# Calculated mean nearest-neighbour distance and surface energy for films that contain lutetium

I used UPET 0.3.1 with PET-OMat-S to calculate the mean nearest-neighbour distance and surface energy of the 12 films that contain lutetium in this table.

\begin{tabular}{lrrrr}
\hline
crystal & crystal structure & film & mean nearest-neighbour distance (Å) & surface energy (J/m²) \\
\hline
LuCrO3(100) & Pnma & 11.0 Å & 2.0113 & 1.59 \\
Lu2InPd2(100) & P4/mbm & 11.4 Å & 2.8352 & 1.17 \\
LuInCu2(110) & Heusler & 4.6 Å & 2.7463 & 1.12 \\
Lu2Pd2Pb(100) & P4/mbm & 3.8 Å & 2.8498 & 1.10 \\
LuAuGe(11-20) & P6\_3mc & 4.4 Å & 2.7623 & 1.09 \\
LuAu(110) & CsCl type & 14.8 Å & 2.9521 & 0.95 \\
LuZnInNi(110) & F-43m & 4.6 Å & 2.6233 & 0.91 \\
LuPO4(110) & I4\_1/amd & 7.2 Å & 1.6686 & 0.91 \\
LuSi2(11-20) & P6/mmm & 8.2 Å & 2.5491 & 0.67 \\
LuRuS2(11-20) & R-3m & 7.7 Å & 2.4392 & 0.64 \\
LuBi(001) & rock salt & 18.4 Å & 3.0892 & 0.44 \\
LuF3(10-10) & P-3m1 & 16.5 Å & 2.1777 & 0.37 \\
\hline
\end{tabular}

LuCrO3(100) has the highest surface energy in the table, 1.59 J/m², and LuF3(10-10) has the lowest surface energy, 0.37 J/m². In this set, knowing the mean nearest-neighbour distance of a crystal tells me little about its surface energy.